**Computed density of states near the Fermi level and defect formation energy for point defects in crystals that contain silver**

We report here the density of states near the Fermi level and defect formation energy of 17 point defects in crystals that contain silver, as calculated at the PBE level in VASP.

| crystal | crystal structure | defect | DOS within 0.4 eV of the Fermi level (states/eV per atom) | defect formation energy (eV) |
|---|---|---|---|---|
| TaAgS3 | Cmcm | Ag-on-Ta antisite, cell of 30 atoms | 0.22 | 4.85 |
| Hf2CdAg | P4mm | Cd interstitial, −1.5% biaxial strain in the (001) plane, cell of 33 atoms | 0.49 | 3.51 |
| Al3Ag | P4/mmm | Al interstitial, −1% biaxial strain in the (001) plane, cell of 33 atoms | 0.31 | 2.66 |
| InAg3 | Cu3Au type | In interstitial, cell of 33 atoms | 0.30 | 1.90 |
| AgW3 | P2/m | Ag-on-W antisite (site 2 of 2), cell of 24 atoms | 0.63 | 1.64 |
| Cu3AgPt | R3m | Pt vacancy, cell of 34 atoms | 0.37 | 1.54 |
| CaAg4Bi2 | R-3m | Bi interstitial, cell of 29 atoms | 0.25 | 1.50 |
| In2Ag | I4/mcm | In interstitial, cell of 25 atoms | 0.37 | 1.28 |
| Ag3As | P6_3/mmc | Ag interstitial, cell of 25 atoms | 0.28 | 1.23 |
| Al5Cu2AgIr2 | Cm | Cu vacancy (10-fold site), cell of 29 atoms | 0.38 | 1.11 |
| AgSn2 | fluorite | Sn interstitial, cell of 25 atoms | 0.43 | 0.89 |
| AgO | P4_2/mmc | Ag vacancy, cell of 31 atoms | 0.48 | 0.81 |
| CuAg5Sn2 | Pmm2 | Ag vacancy (site 2 of 3), cell of 31 atoms | 0.29 | 0.40 |
| In2Ag4SnSb | Pmm2 | Sb-on-Sn antisite, cell of 32 atoms | 0.37 | 0.11 |
| AlAg3 | Cu3Au type | Al-on-Ag antisite, cell of 32 atoms | 0.31 | −0.10 |
| Al4Ni2AgRu | R-3m | Ru-on-Ni antisite, cell of 32 atoms | 0.34 | −0.23 |
| Li4CuAgBi2 | R3m | Li-on-Ag antisite, cell of 32 atoms | 0.09 | −0.68 |

The density of states near the Fermi level gives no useful indication of the defect formation energy for the crystals listed here. Values of the density of states near the Fermi level range from 0.09 states/eV per atom for the Li-on-Ag antisite in Li4CuAgBi2 to 0.63 states/eV per atom for the Ag-on-W antisite in AgW3. Defect energies refer to neutral defects and to atoms exchanged with the pure elements.